Below are net spin moment per atom and band gap for 8 crystals that contain chlorine. All numbers come from our own HSE06 calculations in the unnamed code. Before these calculations, another method, PBEsol, relaxes the crystal structures. These results do not settle whether all the crystals can be made. A few of them exist only on paper.

<table>
<tr><th>crystal</th><th>structure</th><th>net moment per atom (μB)</th><th>band gap (eV)</th></tr>
<tr><td>CsCrCl3</td><td>C2/m</td><td>0.800</td><td>2.810</td></tr>
<tr><td>TiCl2</td><td>fluorite</td><td>0.667</td><td>3.194</td></tr>
<tr><td>ErBi2ClO4</td><td>P4/mmm</td><td>0.375</td><td>2.432</td></tr>
<tr><td>K5NaMnCl8</td><td>Immm</td><td>0.333</td><td>4.969</td></tr>
<tr><td>PrBi2ClO4</td><td>P4/mmm</td><td>0.237</td><td>0.000</td></tr>
<tr><td>NbCrAs2Cl2</td><td>P2/m</td><td>0.000</td><td>0.000</td></tr>
<tr><td>Mn2PCl</td><td>Cm</td><td>0.000</td><td>0.000</td></tr>
<tr><td>NbVAs2Cl2</td><td>P2/m</td><td>0.000</td><td>0.000</td></tr>
</table>

The band gap and the net spin moment per atom tend to rise together here: a larger band gap usually comes with a larger net spin moment per atom. K5NaMnCl8 and CsCrCl3 do not fit the tendency. With the larger band gap (4.969 eV against 2.810 eV), K5NaMnCl8 still has the smaller net spin moment per atom (0.333 μB against 0.800 μB).